The table below lists the electron affinity, ionisation energy and band gap of 8 films with (001) faces, which we calculate with r2SCAN in VASP. A relaxation with PBEsol provides the crystal structures used here.

```
crystal         crystal structure                    film  electron affinity (eV)  ionisation energy (eV)  band gap (eV)
TiO2(001)                  rutile                   5.9 Å                    4.05                    7.15           3.10
CrO2(001)                P4_2/mnm                   5.8 Å                    5.71                    6.74           1.03
Mg2ZnO3(001)               I4/mmm                   6.3 Å                    2.01                    4.75           2.73
TaNO(001)                  P2_1/c                   7.7 Å                    4.98                    7.17           2.19
SiGeO4(001)                P2_1/c                   9.3 Å                    4.27                    7.56           3.29
Ti3Ta2O10(001)                  –  7 Å, Ta at the surface                    3.31                    3.59           0.27
SnTe(001)               rock salt                  18.9 Å                    3.61                    4.03           0.42
MgTa2O6(001)             P4_2/mnm                  18.4 Å                    4.62                    7.78           3.16
```

The ionisation energy is highest for MgTa2O6(001), at 7.78 eV, and lowest for Ti3Ta2O10(001), at 3.59 eV. Crystals with a larger band gap tend to have a higher ionisation energy as well, though the relation is not strict. The tendency does not hold for TiO2(001) and TaNO(001). With 3.10 eV against 2.19 eV, TiO2(001) has the larger band gap, yet its ionisation energy is lower: 7.15 eV against 7.17 eV.